Calculated values of maximum atomic spin moment and distance to the site's neighbours for 8 point defects in crystals that contain nitrogen are given below. All runs used r2SCAN+rVV10 in VASP 6.6.1.

```
crystal       crystal structure                                                              defect  max. spin moment of an atom (μB)  mean distance to neighbours (Å)
Mg2Mn2N                    Cmmm                                          Cd-doped, cell of 30 atoms                               4.1                           2.9668
ReNCl4                       I4                                           O-doped, cell of 24 atoms                               0.7                           1.7075
NaLiSi2Ge2N6                 Cm                                                             16.7% C                               0.4                           1.8756
YSc2N3                     Pmmm                                           C-doped, cell of 24 atoms                               0.3                           2.3769
Ba2H3NO6                  P-62m                                           Y-doped, cell of 24 atoms                               0.3                           2.6047
BN                        P-6m2  Zn-doped, +1% biaxial strain in the (0001) plane, cell of 36 atoms                               0.2                           1.8776
ZnSiN2                   Pna2_1                                                              25% Ga                               0.2                           1.9200
Mg4VN4                    P-43m                                                               25% C                               0.0                           2.1755
```

The distance to the site's neighbours ranged from 1.7075 Å for O-doped ReNCl4 up to 2.9668 Å for Cd-doped Mg2Mn2N. No clear relation between the distance to the site's neighbours and the maximum atomic spin moment was seen in this table.